This table holds calculated maximum zone-centre phonon frequency without LO shift and density for 8 crystals of four elements. The method was PET-OMAD-S, and the program UPET 0.3.1. The column for mean atomic mass is obtained from the formula of each crystal and not from the calculations.

| crystal | mean atomic mass (u) | max. phonon at Γ, no LO shift (cm⁻¹) | density (g/cm³) |
|---|---|---|---|
| ZrNb2RuN4 (P-6m2) | 54.27 | 641.06 | 8.5 |
| Al2InAsP2 (I-4m2) | 50.94 | 413.30 | 3.7 |
| YGa2BN4 (Pm) | 36.90 | 1009.34 | 5.5 |
| Li4Au2GePb (R3m) | 87.69 | 360.62 | 9.0 |
| Si3Ge2PbC2 (Cm) | 57.59 | 863.26 | 5.8 |
| LiLaPbP2 (Pmmm) | 83.00 | 341.86 | 6.4 |
| Al6GaBSb8 (P-42m) | 76.03 | 481.62 | 4.6 |
| Sc2CuSnN4 (P-6m2) | 41.02 | 669.07 | 5.2 |

The data indicate that a lower mean atomic mass is usually found alongside a higher maximum zone-centre phonon frequency without LO shift. An exception is found in Si3Ge2PbC2 and Al2InAsP2: the maximum zone-centre phonon frequency without LO shift of Si3Ge2PbC2 is higher (863.26 cm⁻¹ against 413.30 cm⁻¹), but its mean atomic mass of 57.59 u is higher than the 50.94 u of Al2InAsP2. The maximum zone-centre phonon frequency without LO shift ranges from 341.86 cm⁻¹ for LiLaPbP2 to 1009.34 cm⁻¹ for YGa2BN4. For the 3 entries that contain nitrogen, the mean maximum zone-centre phonon frequency without LO shift comes to 773.16 cm⁻¹. The rest of the table averages 492.13 cm⁻¹.

These results say nothing about whether every crystal listed can be synthesised. Several exist only on paper.